Computed Young's modulus, Debye temperature and mean nearest-neighbour distance for a set of crystals that contain hafnium

For 11 crystals that contain hafnium, the Young's modulus, Debye temperature and mean nearest-neighbour distance were determined by calculation. The method was r2SCAN and the code was GPAW 26.7.0.

```
crystal        structure  Young's modulus (GPa)  elastic Debye temperature (K)  mean nearest-neighbour distance (Å)
HfZn2        cubic Laves                 173.13                         333.09                               2.7258
HfTaSi2           P4/mmm                 173.47                         334.61                               2.6136
HfB            rock salt                 237.90                         396.96                               2.4181
HfTaC2            P4/mmm                 523.53                         579.74                               2.2684
HfAl2        cubic Laves                 248.90                         477.20                               2.7813
HfZn3AlGa2          C2/m                 133.96                         344.86                               2.7555
HfTaB2            P4/mmm                 336.66                         468.52                               2.3476
HfRu           CsCl type                 275.77                         362.03                               2.8015
HfTaIr6            Fm-3m                 490.12                         411.28                               2.7735
HfPtSi      half-Heusler                 190.66                         309.88                               2.6308
HfNiSi      half-Heusler                 245.33                         427.88                               2.4933
```

A higher Debye temperature is, for the most part, accompanied by a higher Young's modulus. HfAl2 and HfTaIr6 run counter to this tendency. The Debye temperature of HfAl2 (477.20 K) exceeds that of HfTaIr6 (411.28 K), whereas the Young's modulus of HfAl2 (248.90 GPa) is lower than that of HfTaIr6 (490.12 GPa). The highest Young's modulus in the table belongs to HfTaC2 (523.53 GPa), and the lowest to HfZn3AlGa2 (133.96 GPa). Averaged over the 4 crystals that contain tantalum, the Young's modulus is 380.94 GPa. For the other crystals the mean is 215.09 GPa.